The following table gives calculated values for 10 crystals that contain sodium: the density, band gap and volume per atom, obtained with LDA in SIESTA 5.4.2. Of the listed quantities, the mean atomic mass is the one that does not depend on the calculations, since the formula determines it.

| crystal | structure | density (g/cm³) | band gap (eV) | volume per atom (Å³) | mean atomic mass (u) |
|---|---|---|---|---|---|
| Na3N | P6_3/mmc | 2.26 | 0.000 | 15.209 | 20.74 |
| NaMgF3 | Cmcm | 3.32 | 6.884 | 10.438 | 20.86 |
| NaSiGeN3 | Cm | 4.08 | 3.246 | 11.231 | 27.62 |
| KNaNb2O6 | R3 | 4.70 | 2.013 | 12.150 | 34.39 |
| NaLi5Sb2 | P3m1 | 3.12 | 0.550 | 20.022 | 37.65 |
| Na3LiICl3 | R3m | 2.94 | 2.727 | 21.816 | 38.65 |
| Na3Bi | Fm-3m | 4.45 | 0.000 | 25.908 | 69.49 |
| NaGaTe2 | I-42d | 4.49 | 1.435 | 32.188 | 86.98 |
| NaAuSe | P6_3/mmc | 7.70 | 0.000 | 21.499 | 99.64 |
| NaAu | Fd-3m | 9.85 | 0.000 | 18.542 | 109.98 |

There is a general trend in the table. When the mean atomic mass is higher, the density is in most cases higher as well. An exception can be seen in Na3LiICl3 and NaSiGeN3. With a mean atomic mass of 38.65 u against 27.62 u, Na3LiICl3 has the higher mean atomic mass, and still its density is lower: 2.94 g/cm³ against 4.08 g/cm³ for NaSiGeN3. The heavier atoms of Na3LiICl3 do not make it denser than NaSiGeN3, because they take up more room: 21.816 Å³ per atom compared with 11.231 Å³. Of the crystals in the table, NaAu has the highest density (9.85 g/cm³) and Na3N has the lowest density (2.26 g/cm³).